This table contains calculated minimum direct gap and volume per atom for 9 crystals of three elements. Method: optB88-vdW. Program: CP2K 2026.2. The mean atomic mass derives from the composition alone and was not part of the calculations.

```
crystal     structure  minimum direct gap (eV)  volume per atom (Å³)  mean atomic mass (u)
AlB3N4           Imm2                     2.98                10.528                    14
SnPbI4           R-3m                     2.03                43.776                   139
SrGeCl4        P4/nmm                     3.31                25.614                    50
GaAlN2         P4/mmm                     1.87                 9.166                    31
La2SO2          P-3m1                     3.46                20.046                    68
BaTiO3           P4mm                     2.27                13.362                    47
SnAsF            P3m1                     0.83                22.547                    71
LiAlO2          I-42d                     5.42                10.213                    16
ScAuSn   half-Heusler                     1.32                23.095                   120
```

Across the table, the volume per atom ranges from 9.166 Å³ for GaAlN2 to 43.776 Å³ for SnPbI4. Where the volume per atom is larger, the mean atomic mass is mostly higher as well.

The tendency does not hold in every case. Compare AlB3N4 and GaAlN2: the former has the larger volume per atom (10.528 Å³ against 9.166 Å³), but its mean atomic mass is lower (14 u against 31 u). Splitting the table into the 3 crystals that contain tin and the rest gives a mean volume per atom of 29.806 Å³ for the first group and 14.822 Å³ for the second.